Worked example with crystals that contain hafnium and their maximum zone-centre phonon frequency without LO shift and minimum optical phonon frequency

In this example we computed the maximum zone-centre phonon frequency without LO shift and minimum optical phonon frequency of 13 crystals that contain hafnium. Every calculation used SevenNet-l3i5 and was run in SevenNet 0.13.0.

```
crystal     structure  max. phonon at Γ, no LO shift (cm⁻¹)  min. optical phonon at Γ (cm⁻¹)
HfTiMo2          P2/m                                   240                            87.99
ZrHf2TiS8       P-42m                                   366                            54.24
ZrHfSi2        P4/mmm                                   373                            80.90
Hf3P2S3         P-62m                                   388                            20.44
ZrHf3Si8         Amm2                                   411                            94.01
ZrHfNiSi2       I-4m2                                   494                          −105.51
HfTaSiC           R3m                                   549                           100.18
Hf5Al2C3         R-3m                                   646                            37.69
Hf2Ta3NbN6      P-6m2                                   711                            55.97
HfTi2C3        I4/mmm                                   716                           165.00
Sr2HfTiO6        Amm2                                   740                            70.08
HfVO4         P-42_1m                                   769                            95.62
Ca2ZrHfO6        I4/m                                   815                          −169.41
```

In this set of crystals, the maximum zone-centre phonon frequency without LO shift told us little about the minimum optical phonon frequency. We saw no clear pattern between them. The highest minimum optical phonon frequency in the table belonged to HfTi2C3, with 165.00 cm⁻¹, and the lowest to Ca2ZrHfO6, with −169.41 cm⁻¹. As a reminder for beginners, the negative entries in the phonon table were not real negative frequencies. They marked imaginary frequencies, and these told us that the structure was unstable in this form.